Net spin moment per atom, density of states near the Fermi level and degree of spin polarisation near the Fermi level for a set of crystals of four elements

Listed below are the calculated net spin moment per atom, density of states near the Fermi level and degree of spin polarisation near the Fermi level of 7 crystals of four elements. The calculations were done with optB88-vdW in SIESTA. All structures were taken from an earlier relaxation with PBE. The mean atomic mass is given for reference. It depends only on the formula and was not computed.

| crystal | structure | net moment per atom (μB) | mean atomic mass (u) | DOS within 0.2 eV of the Fermi level (states/eV per atom) | degree of spin polarisation (%) |
|---|---|---|---|---|---|
| Sr2NbRuO6 | I4/m | 0.09 | 47 | 0.364 | 72.8 |
| AlCoRuGe | P4mm | 0.08 | 65 | 0.406 | 3.1 |
| CdCoC2S6 | R-3 | 0.09 | 39 | 0.416 | 86.9 |
| Sc2CoRuO6 | C2/m | 0.29 | 35 | 0.425 | 90.4 |
| Hf4Cr2CN | P-3m1 | 0.58 | 105 | 0.615 | 1.9 |
| Sr2PdIrO6 | I4/m | 0.17 | 57 | 0.654 | 10.0 |
| AlCdCoRu | P4mm | 0.27 | 75 | 1.056 | 44.1 |

Among the crystals in the table, Sc2CoRuO6 has the highest degree of spin polarisation near the Fermi level (90.4 %) and Hf4Cr2CN has the lowest degree of spin polarisation near the Fermi level (1.9 %). Looking down the table, one sees that the mean atomic mass mostly runs opposite to the degree of spin polarisation near the Fermi level: crystals with a higher degree of spin polarisation near the Fermi level usually have a lower mean atomic mass. A comparison of AlCdCoRu with AlCoRuGe runs against this tendency: AlCdCoRu has a higher degree of spin polarisation near the Fermi level (44.1 % against 3.1 %), and yet its mean atomic mass, 75 u, is higher than the 65 u of AlCoRuGe.

It should be kept in mind that such calculations cannot tell whether every one of these crystals can actually be made. Some are known only on paper.